Here are 12 films with (100) faces, each with its density of states near the Fermi level, work function and surface energy. The numbers come from calculations with PBE, run in Quantum ESPRESSO.

```
crystal,crystal structure,film,DOS within 0.2 eV of the Fermi level (states/eV per atom),work function (eV),surface energy (J/m²)
Zr3Ta2C5(100),R-3m,8.4 Å,0.530,4.6,4.0
VW(100),Cmmm,7.7 Å,1.503,4.0,3.4
Fe2CoNi(100),I4/mmm,3.6 Å,1.270,4.6,2.3
ZrTiN(100),Pmn2_1,4.8 Å,1.020,3.4,2.2
TiSi2(100),Fddd,6.0 Å,0.702,4.0,2.1
TiNi(100),Cmcm,8.4 Å,1.015,3.2,2.1
CoAuSi2(100),Pmn2_1,10.5 Å,0.519,4.7,1.3
La2CdCu2(100),Cmmm,8.7 Å,1.014,3.2,1.0
PtIrO4(100),Cmmm,12.9 Å,0.746,6.7,0.9
Zn2Al5(100),C2/m,9.4 Å,0.431,4.0,0.8
Pd2SiGe(100),Pmma,7.3 Å,0.374,4.7,0.7
TiVO4(100),Cmmm,13.0 Å,0.276,5.7,0.2
```

VW(100) has the highest density of states near the Fermi level in the table. The lowest belongs to TiVO4(100). Crystals with a higher surface energy tend to have a higher density of states near the Fermi level as well.

Zr3Ta2C5(100) and TiNi(100) break the pattern. The surface energy of Zr3Ta2C5(100), 4.0 J/m², is higher than the 2.1 J/m² of TiNi(100). Even so, its density of states near the Fermi level is lower: 0.530 states/eV per atom against 1.015 states/eV per atom. The mean density of states near the Fermi level comes to 0.532 states/eV per atom for the 3 crystals that contain silicon. It comes to 0.867 states/eV per atom for all the others.